Calculated distance to the site's neighbours and change in volume per atom for point defects in crystals that contain oxygen

Listed below are 10 point defects in crystals that contain oxygen with their distance to the site's neighbours and change in volume per atom, all calculated in VASP 6.6.1 with PBE.

```json
[
  {"crystal": "KO3", "crystal structure": "I4/mcm", "defect": "Cs-doped, cell of 32 atoms", "mean distance to neighbours (Å)": 3.11, "change in volume (%)": 4.9},
  {"crystal": "MgZnO2", "crystal structure": "P3m1", "defect": "Sb-doped, cell of 32 atoms", "mean distance to neighbours (Å)": 2.18, "change in volume (%)": 3.9},
  {"crystal": "Mg3ZnO4", "crystal structure": "Pm-3m", "defect": "6.25% N", "mean distance to neighbours (Å)": 2.11, "change in volume (%)": 0.2},
  {"crystal": "NaCoO2", "crystal structure": "P6_3/mmc", "defect": "Pt-doped, cell of 32 atoms", "mean distance to neighbours (Å)": 2.04, "change in volume (%)": 3.6},
  {"crystal": "K2TaNbO6", "crystal structure": "R3m", "defect": "Ti-doped, cell of 40 atoms", "mean distance to neighbours (Å)": 2.03, "change in volume (%)": -0.6},
  {"crystal": "Ta2O5", "crystal structure": "Pmmn", "defect": "12.5% Mo", "mean distance to neighbours (Å)": 1.98, "change in volume (%)": -0.2},
  {"crystal": "Nb2O5", "crystal structure": "C2/c", "defect": "W-doped, cell of 28 atoms", "mean distance to neighbours (Å)": 1.97, "change in volume (%)": -0.3},
  {"crystal": "Al2O3", "crystal structure": "R3m", "defect": "Zn-doped, cell of 35 atoms", "mean distance to neighbours (Å)": 1.97, "change in volume (%)": 2.0},
  {"crystal": "RuWO4", "crystal structure": "Cmmm", "defect": "6.25% N, −2% biaxial strain in the (010) plane", "mean distance to neighbours (Å)": 1.91, "change in volume (%)": 0.0},
  {"crystal": "RbNa2BO3", "crystal structure": "Pmmn", "defect": "16.7% H", "mean distance to neighbours (Å)": 1.26, "change in volume (%)": 33.6}
]
```

In this table, the distance to the site's neighbours and the change in volume per atom show no clear relation. The distance to the site's neighbours ranges from 1.26 Å for RbNa2BO3 with 16.7% H to 3.11 Å for Cs-doped KO3.